Calculated shear modulus, transverse speed of sound and mean nearest-neighbour distance of crystals of three elements

We calculate the shear modulus, transverse speed of sound and mean nearest-neighbour distance of 13 crystals of three elements with SevenNet-l3i5, using SevenNet, and collect the results in the table below.

| crystal | structure | shear modulus (GPa) | transverse speed of sound (km/s) | mean nearest-neighbour distance (Å) |
|---|---|---|---|---|
| TiCrN2 | Pmm2 | 142 | 4.868 | 2.0551 |
| Ti6NO | P-31c | 65 | 3.713 | 2.1061 |
| Zr2MoN3 | Immm | 92 | 3.487 | 2.2341 |
| Zr3NbO8 | Amm2 | 47 | 2.812 | 2.0823 |
| Mg6TeS5 | P3m1 | 18 | 2.737 | 2.4903 |
| CoNi6Pt | P4/mmm | 82 | 2.732 | 2.4890 |
| HfCrN2 | P4/mmm | 74 | 2.701 | 2.1878 |
| CaPbF4 | R-3m | 29 | 2.257 | 2.4234 |
| Zn6TeS5 | P3m1 | 22 | 2.236 | 2.3751 |
| Ga3In2Sb5 | C2 | 16 | 1.706 | 2.7245 |
| FeCu3S4 | P-43m | 11 | 1.676 | 2.1917 |
| Pt4Se3S | Pm-3m | 33 | 1.660 | 2.6268 |
| Fe2Sn3Pb | Fmm2 | 19 | 1.417 | 2.7851 |

The data show a broad trend in which the mean nearest-neighbour distance is smaller where the transverse speed of sound is higher. The tendency does not hold for Mg6TeS5 and FeCu3S4. With a transverse speed of sound of 2.737 km/s, Mg6TeS5 exceeds FeCu3S4 (1.676 km/s) in this respect, but its mean nearest-neighbour distance of 2.4903 Å is larger than that of FeCu3S4, which is 2.1917 Å.

Averaged over the 4 crystals that contain nitrogen, the transverse speed of sound is 3.692 km/s, compared with 2.137 km/s for the rest. TiCrN2 has the highest transverse speed of sound in the table (4.868 km/s), and Fe2Sn3Pb has the lowest transverse speed of sound (1.417 km/s).